Computed values of minimum optical phonon frequency, mean nearest-neighbour distance, Poisson's ratio and elastic constant C13 for crystals of space group P-6m2 that contain vanadium

Listed here are 8 crystals of space group P-6m2 that contain vanadium together with their minimum optical phonon frequency, mean nearest-neighbour distance, Poisson's ratio and elastic constant C13, each calculated with SevenNet-0 in SevenNet 0.13.0.

```
crystal  min. optical phonon at Γ (cm⁻¹)  mean nearest-neighbour distance (Å)  Poisson's ratio  C13 (GPa)
VCr2N3                               136                                2.050             0.37        235
TiV2CN2                               40                                2.112             0.42        118
VMo2N3                                80                                2.133             0.35        173
VW2N3                                 49                                2.153             0.37        198
HfVN2                                105                                2.155             0.35        179
Ta2VN3                                86                                2.191             0.34        164
Ti2V                                 −94                                2.637             0.42         93
Zr2V                                 −82                                2.860             0.40         77
```

On the whole, the mean nearest-neighbour distance is smaller where the elastic constant C13 is higher, though the tendency is not strict. Comparing HfVN2 with TiV2CN2 gives a counterexample. The elastic constant C13 is higher for HfVN2 (179 GPa against 118 GPa), while the mean nearest-neighbour distance is larger (2.155 Å against 2.112 Å). Zr2V shows the largest mean nearest-neighbour distance, 2.860 Å, whereas VCr2N3 shows the smallest, 2.050 Å. In the table of phonon frequencies, a negative entry stands for an imaginary frequency, and any such entry means the structure is not stable as given.